## A table of single layers: mean nearest-neighbour distance and energy above the bulk

The table brings together 7 single layers and their mean nearest-neighbour distance and energy above the bulk, every figure the result of a calculation with PET-MAD-S 1.6+D3(BJ), run in UPET.

| crystal | mean nearest-neighbour distance (Å) | energy above the bulk (J/m²) |
|---|---|---|
| Zn2PBr | 2.3536 | 0.31 |
| WMo2S6 | 2.4047 | 0.49 |
| AlIn3Se4 | 2.5326 | 0.35 |
| CuI | 2.5838 | 0.31 |
| ZrPtSn2Se8 | 2.6064 | 0.32 |
| GaInTeSe | 2.6082 | 0.28 |
| ZnPbTeSe | 2.6793 | 0.27 |

ZnPbTeSe has the largest mean nearest-neighbour distance in the table, 2.6793 Å, and Zn2PBr the smallest mean nearest-neighbour distance, 2.3536 Å. As a loose trend, the mean nearest-neighbour distance is smaller in those crystals whose energy above the bulk is higher. One pair that breaks the pattern is AlIn3Se4 and Zn2PBr. Although AlIn3Se4 has a higher energy above the bulk (0.35 J/m², compared with 0.31 J/m² for Zn2PBr), its mean nearest-neighbour distance is larger (2.5326 Å, compared with 2.3536 Å).